Calculated density, density of states near the Fermi level and lattice parameter a for crystals of space group I4/mmm that contain silicon

For 9 crystals of space group I4/mmm that contain silicon, density, density of states near the Fermi level and lattice parameter a were calculated with AM05 in VASP 6.6.1, and the table gives the results.

```
crystal   density (g/cm³)  DOS within 0.2 eV of the Fermi level (states/eV per atom)  a (Å)
TiNbSi4              4.35                                                        0.6   5.06
YNbSi4               4.48                                                        0.6   5.11
ScNbSi4              4.07                                                        0.5   5.07
CaPd2Si2             6.04                                                        0.5   4.16
TaNi2Si2             9.39                                                        0.5   3.56
ThRu2Si2             9.67                                                        0.5   4.17
ThPd2Si2             9.58                                                        0.4   4.17
CaCu2Si2             4.71                                                        0.3   4.01
CoPt2Si6             7.83                                                        0.2   3.87
```

Crystals with a larger lattice parameter a mostly have a higher density of states near the Fermi level as well. The tendency fails for ThPd2Si2 and TaNi2Si2: lattice parameter a 4.17 Å against 3.56 Å, density of states near the Fermi level 0.4 states/eV per atom against 0.5 states/eV per atom. The crystal with the larger lattice parameter a, ThPd2Si2, has the lower density of states near the Fermi level.